Calculated surface energy and band gap, films that contain chlorine

The following table holds surface energy and band gap of 10 films that contain chlorine, as computed with PBEsol in CP2K.

```
crystal          crystal structure    film  surface energy (J/m²)  band gap (eV)
BaCl2(111)                fluorite   8.4 Å                    0.2           5.28
CaCl2(111)                fluorite   7.6 Å                    0.2           5.09
Li3ICl2(110)                I4/mmm  13.7 Å                    0.1           4.68
CsRbCl2(110)                P4/mmm  10.1 Å                    0.1           4.60
Na5BrCl4(11-20)               R-3m   6.0 Å                    0.4           3.72
Cs5RbCl6(10-10)              P-3m1   8.4 Å                    0.3           3.43
LaCN2Cl(010)                P2_1/m   6.0 Å                    0.7           2.96
Rb2PdCl6(111)                Fm-3m  22.8 Å                    0.1           1.13
CsCuBrCl2(100)                Cmcm   7.2 Å                    0.2           0.26
Rb2SbCl6(111)                Fm-3m  17.5 Å                    0.1           0.00
```

In this table the band gap and the surface energy show no clear relation. For the band gap, BaCl2(111) leads the table with 5.28 eV, and Rb2SbCl6(111) comes last with 0.00 eV.